Each row is one of 12 films with (001) faces. The columns give the band gap and electron affinity. These were calculated in VASP with PBE.

| crystal | crystal structure | film | band gap (eV) | electron affinity (eV) |
|---|---|---|---|---|
| Rb2KI3(001) | – | 11 Å, Rb at the surface | 3.91 | 1.6 |
| Na3HF2(001) | C2/m | 19.0 Å | 3.87 | 0.8 |
| ZnF2(001) | rutile | 6.3 Å | 3.80 | 4.5 |
| NaTaO3(001) | Pnma | 5.5 Å | 3.48 | 2.6 |
| AlN(001) | rock salt | 10.1 Å | 3.32 | 1.5 |
| SnF2(001) | P4_12_12 | 10.7 Å | 3.29 | 2.3 |
| SiO2(001) | P4_2/mnm | 6.7 Å | 2.26 | 4.6 |
| LiH(001) | rock salt | 4.0 Å | 2.26 | 1.8 |
| Ge(001) | P4_32_12 | 5.3 Å, H-capped | 1.76 | 3.4 |
| NbNO(001) | P2_1/c | 5.1 Å | 1.62 | 4.9 |
| NiWO4(001) | P2/c | 7.4 Å | 0.55 | 6.0 |
| GeO2(001) | – | 9 Å, O at the surface | 0.47 | 6.5 |

The largest value of the band gap is 3.91 eV, for Rb2KI3(001). The smallest is 0.47 eV, for GeO2(001). Crystals with a larger band gap mostly have a smaller electron affinity. Compare ZnF2(001) and LiH(001). ZnF2(001) has a larger band gap, 3.80 eV against 2.26 eV. Yet its electron affinity is larger, 4.5 eV against 1.8 eV.